Defect formation energy and density of states near the Fermi level of nitrogen interstitials

Below are defect formation energy and density of states near the Fermi level of 9 nitrogen interstitials. All values were calculated with PBEsol using Quantum ESPRESSO.

| crystal | crystal structure | defect | defect formation energy (eV) | DOS within 0.4 eV of the Fermi level (states/eV per atom) |
|---|---|---|---|---|
| HfN | NiAs type | N interstitial, cell of 37 atoms | 3.1 | 0.22 |
| HfC | rock salt | N interstitial, cell of 55 atoms | 3.1 | 0.18 |
| ZrC | rock salt | N interstitial, cell of 33 atoms | 2.8 | 0.24 |
| Hf2CN | R-3m | N interstitial, cell of 29 atoms | 2.6 | 0.21 |
| TiH2 | fluorite | N interstitial, cell of 49 atoms | -0.1 | 0.44 |
| Fe3Ge | Cu3Au type | N interstitial, cell of 33 atoms | -0.3 | 0.95 |
| YTaCu2Si4 | P4mm | N interstitial, cell of 33 atoms | -0.6 | 0.30 |
| Al | hcp | N interstitial, cell of 37 atoms | -1.2 | 0.40 |
| Ti3Ag | P6_3/mmc | N interstitial, cell of 25 atoms | -4.5 | 1.42 |

The N interstitial in Ti3Ag has the highest density of states near the Fermi level in the table, 1.42 states/eV per atom, and the N interstitial in HfC the lowest, 0.18 states/eV per atom. Where the defect formation energy is higher, the density of states near the Fermi level is usually lower.

Compare the N interstitial in TiH2 with the N interstitial in YTaCu2Si4: defect formation energy -0.1 eV and -0.6 eV, density of states near the Fermi level 0.44 states/eV per atom and 0.30 states/eV per atom. Here the higher defect formation energy comes with the higher density of states near the Fermi level. Averaged over the 3 crystals that contain hafnium, the density of states near the Fermi level is 0.20 states/eV per atom. The remaining entries average 0.62 states/eV per atom. The defects are neutral. Their energies are for atoms exchanged with the pure elements.